# Calculated lattice parameter a and density of crystals with the cubic Laves structure

For 10 crystals with the cubic Laves structure we calculated the lattice parameter a and density with LDA in CP2K, and the results are in the table below. The mean atomic mass in the table comes straight from the formula, not from the calculations.

| crystal | mean atomic mass (u) | a (Å) | density (g/cm³) |
|---|---|---|---|
| ZrCo2 | 69.70 | 6.74 | 9.1 |
| ZrCr2 | 65.07 | 6.97 | 7.7 |
| ScAl2 | 32.97 | 7.42 | 3.2 |
| CaAl2 | 31.35 | 7.84 | 2.6 |
| ZrCd2 | 105.35 | 7.85 | 8.7 |
| ScCd2 | 89.93 | 7.91 | 7.2 |
| LaAl2 | 64.29 | 8.01 | 5.0 |
| NaBi2 | 146.98 | 9.25 | 7.4 |
| RbBi2 | 167.81 | 9.46 | 7.9 |
| CsBi2 | 183.62 | 9.58 | 8.3 |

On the whole, the lattice parameter a and the mean atomic mass go up together: a larger lattice parameter a tends to come with a higher mean atomic mass. CaAl2 and ZrCo2 do not follow this. The lattice parameter a of CaAl2 is larger (7.84 Å versus 6.74 Å), but its mean atomic mass of 31.35 u is lower than the 69.70 u of ZrCo2. Likewise, LaAl2 has the larger lattice parameter a when set against ZrCd2 (8.01 Å and 7.85 Å), yet its mean atomic mass is lower, with 64.29 u for LaAl2 and 105.35 u for ZrCd2.